# Bulk modulus, maximum zone-centre phonon frequency without LO shift and longitudinal speed of sound of crystals of space group P-6m2

Values of bulk modulus, maximum zone-centre phonon frequency without LO shift and longitudinal speed of sound for 18 crystals of space group P-6m2. They were calculated in MACE 0.3.16 with MACE-MPA-0.

```
crystal	bulk modulus (GPa)	max. phonon at Γ, no LO shift (cm⁻¹)	longitudinal speed of sound (km/s)
Pd4Bi3Sb	85.27	161.3	3.304
Zn3Pt	92.09	178.3	3.574
Cu3Pd3Sn2	113.75	187.1	4.084
Fe3Ni3Sn2	136.46	218.9	4.817
MgAg6P4	78.59	227.0	3.566
Cu6PtRh	152.58	232.3	4.427
Ge3Pb	47.48	245.7	3.332
TiNbCo6	204.88	248.4	6.032
Y2GaInS6	67.37	343.4	4.817
Ta2P3	142.94	396.4	5.060
W2P3	225.40	471.2	5.805
TaNb3C4	307.01	510.7	7.135
HfTaC2	255.24	539.8	5.567
ZrHf5N6	263.36	588.3	6.065
HfNb5N6	343.01	612.2	7.977
ZrTaN2	293.46	620.2	6.713
WMo2N3	437.93	643.4	7.903
Ga2CuAgO4	133.85	659.6	5.610
```

Longitudinal speed of sound ranges from 3.304 km/s for Pd4Bi3Sb to 7.977 km/s for HfNb5N6. Bulk modulus and longitudinal speed of sound tend to rise together. Where the bulk modulus is higher, the longitudinal speed of sound is mostly higher. An example that breaks the trend is Zn3Pt, whose bulk modulus of 92.09 GPa is higher than the 67.37 GPa of Y2GaInS6, but whose longitudinal speed of sound of 3.574 km/s is lower than the 4.817 km/s of Y2GaInS6.